## Density of states near the Fermi level and defect formation energy of point defects in crystals that contain titanium

Each of the 12 point defects in crystals that contain titanium in the table was calculated with r2SCAN using VASP, and the columns give their density of states near the Fermi level and defect formation energy.

```
crystal      crystal structure                                              defect  DOS within 0.4 eV of the Fermi level (states/eV per atom)  defect formation energy (eV)
ZrTi2CN2                  I4mm  Ti vacancy (next to 4 C and 2 N), cell of 29 atoms                                                       0.26                           5.6
Ti4NbN5                   C2/m                    B interstitial, cell of 31 atoms                                                       0.37                           4.7
TiCoF6                   Fm-3m                         F vacancy, cell of 31 atoms                                                       0.35                           3.7
TiW                     P2_1/m                         W vacancy, cell of 31 atoms                                                       1.14                           3.2
Ti5CN4                    C2/m           N vacancy (site 1 of 2), cell of 29 atoms                                                       0.36                           3.1
ZrTi4N5                   C2/m          Ti vacancy (site 1 of 2), cell of 29 atoms                                                       0.30                           2.7
HfTi7Si8                    Pm          Si vacancy (site 8 of 8), cell of 31 atoms                                                       0.49                           2.7
Zr3TiPt4Si4                 Pm   Si-on-Pt antisite (site 1 of 4), cell of 24 atoms                                                       0.40                           2.5
TiMoN2                    P3m1           N vacancy (site 2 of 4), cell of 31 atoms                                                       0.55                           2.0
Ti3WC4                    R-3m    W-on-Ti antisite (site 2 of 2), cell of 32 atoms                                                       0.30                           1.6
Ti4Al2WC3                  R3m    W-on-Ti antisite (site 3 of 4), cell of 40 atoms                                                       0.37                           1.0
ScTi2Pt9                P4/mmm                    H interstitial, cell of 25 atoms                                                       0.32                           0.8
```

For these crystals, the density of states near the Fermi level and the defect formation energy appear to be unrelated. The mean density of states near the Fermi level is 0.60 states/eV per atom for the 3 crystals that contain tungsten and 0.38 states/eV per atom for all other crystals in the table.

The defects considered here are neutral, and their energies refer to atoms exchanged with the pure elements.